**Crystals of space group Cmmm that contain tungsten: calculated electron–phonon coupling constant and density of states near the Fermi level**

For 10 crystals of space group Cmmm that contain tungsten we calculated the electron–phonon coupling constant and density of states near the Fermi level with PBEsol, using the unnamed plane-wave code, and the results are collected in the table below.

```
crystal  electron–phonon coupling λ  DOS within 0.2 eV of the Fermi level (states/eV per atom)
VW                             0.38                                                      0.902
TiW3                           0.40                                                      0.765
TaW                            0.39                                                      0.716
Co2WMo                         0.27                                                      0.639
TaWMo4                         0.28                                                      0.481
NbWMo2                         0.25                                                      0.449
TaW3                           0.19                                                      0.374
VWSi4                          0.18                                                      0.323
NbWSi4                         0.21                                                      0.256
TaWSi4                         0.20                                                      0.237
```

The density of states near the Fermi level and the electron–phonon coupling constant broadly rise together: a higher density of states near the Fermi level usually comes with a larger electron–phonon coupling constant. TaW3 and NbWSi4 go against this tendency: with a density of states near the Fermi level of 0.374 states/eV per atom, TaW3 exceeds NbWSi4 (0.256 states/eV per atom) in this respect, yet its electron–phonon coupling constant, 0.19, is smaller than that of NbWSi4, 0.21. VWSi4 and TaWSi4 also go against the tendency: VWSi4 has the higher density of states near the Fermi level (0.323 states/eV per atom against 0.237 states/eV per atom), yet its electron–phonon coupling constant is smaller than that of TaWSi4 (0.18 against 0.20). Of all the crystals listed, VW has the highest density of states near the Fermi level (0.902 states/eV per atom) and TaWSi4 the lowest (0.237 states/eV per atom). The mean density of states near the Fermi level is 0.272 states/eV per atom among the 3 crystals that contain silicon and 0.618 states/eV per atom among those that do not. Going down the group in the series VWSi4 0.323 states/eV per atom, NbWSi4 0.256 states/eV per atom, TaWSi4 0.237 states/eV per atom, the density of states near the Fermi level falls at every step.